### Crystals of space group P4/mmm: density and elastic constant C44

Calculated with PBEsol in GPAW, the density and elastic constant C44 of 8 crystals of space group P4/mmm are collected in the table below.

```json
[
  {"crystal": "K2LiInCl6", "density (g/cm³)": 2.6, "C44 (GPa)": 2},
  {"crystal": "Rb2LiInCl6", "density (g/cm³)": 3.1, "C44 (GPa)": 7},
  {"crystal": "ZnRu2Si", "density (g/cm³)": 9.6, "C44 (GPa)": 133},
  {"crystal": "InCuPb2", "density (g/cm³)": 10.3, "C44 (GPa)": 14},
  {"crystal": "AuSn", "density (g/cm³)": 12.4, "C44 (GPa)": 9},
  {"crystal": "TaPd", "density (g/cm³)": 15.1, "C44 (GPa)": 130},
  {"crystal": "ZnPt", "density (g/cm³)": 15.5, "C44 (GPa)": 92},
  {"crystal": "NiIr", "density (g/cm³)": 17.0, "C44 (GPa)": 207}
]
```

The elastic constant C44 and the density tend to rise together: crystals with a higher elastic constant C44 mostly show a higher density. The tendency does not hold for ZnRu2Si and AuSn. Of the two, ZnRu2Si has the higher elastic constant C44 (133 GPa against 9 GPa), while its density is lower: 9.6 g/cm³ against 12.4 g/cm³. Among these crystals, NiIr has the highest density, at 17.0 g/cm³, while K2LiInCl6 has the lowest, at 2.6 g/cm³.